**Sheets that contain sulfur: energy above the bulk and minimum direct gap**

The table lists the energy above the bulk and minimum direct gap of 11 sheets that contain sulfur, all calculated with PBE+D3(BJ) in Quantum ESPRESSO.

| crystal | form | energy above the bulk (J/m²) | minimum direct gap (eV) |
|---|---|---|---|
| Sb4SeS5 | 3 layers | 0.37 | 0.2 |
| GeSnSe2S2 | 2 layers | 0.38 | 0.3 |
| Bi2Sb2TeSe3S2 | 2 layers | 0.41 | 0.4 |
| As4Se3S3 | 2 layers | 0.48 | 0.9 |
| Sb2Te2S | single layer | 0.50 | 0.9 |
| Sn4Se5S3 | single layer | 0.36 | 1.0 |
| Sb4Te3S3 | single layer | 0.40 | 1.0 |
| Sn2SeS3 | single layer | 0.33 | 1.1 |
| Cd2SbPS6 | 2 layers | 0.34 | 1.4 |
| Al2SeS | 3 layers | 0.29 | 2.5 |
| SiS2 | single layer | 0.25 | 3.5 |

In general, a larger minimum direct gap goes with a lower energy above the bulk in this table. The tendency does not hold for As4Se3S3 and Sb4SeS5. Of the two, As4Se3S3 has the larger minimum direct gap (0.9 eV against 0.2 eV), while its energy above the bulk is higher: 0.48 J/m² against 0.37 J/m². At 3.5 eV, the minimum direct gap of SiS2 is the largest in the set. That of Sb4SeS5, 0.2 eV, is the smallest.